The table below lists the minimum direct gap, minimum optical phonon frequency and density of 10 crystals of four elements, calculated with LDA in VASP.

```
crystal    structure  minimum direct gap (eV)  min. optical phonon at Γ (cm⁻¹)  density (g/cm³)
Al5SbAs3P        R3m                      0.7                            43.75            3.673
Mg2SiGeN4         Pc                      3.8                           183.74            3.889
Mg2SiGeO6         R3                      5.1                           251.84            4.501
CsBa2PBr2      P-6m2                      1.2                            38.61            4.518
ZrHfSi2O8      I-4m2                      5.3                           126.85            5.928
ZnCdSb3I          Cc                      1.0                            31.63            6.284
GaInCu2O4       P2/m                      0.8                            40.46            6.548
NaTaSeS        P-6m2                      1.0                            39.19            7.237
Ba2ZrHfO6      Fm-3m                      3.3                           -25.42            7.479
ZrSnPb2O6       P4mm                      2.6                           -83.41            8.710
```

A higher density mostly goes together with a lower minimum optical phonon frequency in this table. A counterexample is given by Mg2SiGeO6 and Al5SbAs3P. Although Mg2SiGeO6 has the higher density (4.501 g/cm³ against 3.673 g/cm³), a higher minimum optical phonon frequency is obtained for it (251.84 cm⁻¹ against 43.75 cm⁻¹). This is also observed for GaInCu2O4 and CsBa2PBr2. Here, GaInCu2O4 is found to have the higher density of the two (6.548 g/cm³, against 4.518 g/cm³ for CsBa2PBr2), but a minimum optical phonon frequency of 40.46 cm⁻¹, which is higher than the 38.61 cm⁻¹ of CsBa2PBr2. The highest density in the table is found for ZrSnPb2O6 (8.710 g/cm³), and the lowest density for Al5SbAs3P (3.673 g/cm³).

For the phonon frequencies in the table, the convention is followed that imaginary values are given as negative. An imaginary frequency shows that this form of the structure is not stable.